Using GPAW with MS2, I obtained volume per atom, density and band gap for 7 crystals that contain selenium. These are listed in the table. The column with the mean atomic mass comes from the formulas, not from the calculations.

```
crystal,structure,volume per atom (Å³),density (g/cm³),band gap (eV),mean atomic mass (u)
Zn4TeSeS2,Cm,22.303,4.95,1.280,66.5
HgSe,zinc blende,29.299,7.92,0.000,139.8
Cd2TeSe,P-4m2,31.270,5.73,0.804,107.8
Zn3Te2Se,P3m1,26.088,5.63,0.954,88.4
MgZnSe2,P4/mmm,19.396,5.30,0.000,61.9
Sr2SeS,P4/mmm,29.106,4.08,2.749,71.6
Ga4SeC2S,I-4,16.769,5.12,1.667,51.7
```

Sorting by volume per atom shows a tendency: the crystals with a larger volume per atom mostly have a higher mean atomic mass. An exception is Cd2TeSe: its volume per atom (31.270 Å³) is larger than that of HgSe (29.299 Å³), yet its mean atomic mass (107.8 u) is lower than that of HgSe (139.8 u). Although the volume per atom of HgSe (29.299 Å³) is close to that of Sr2SeS (29.106 Å³), their mean atomic masses differ clearly, at 139.8 u and 71.6 u.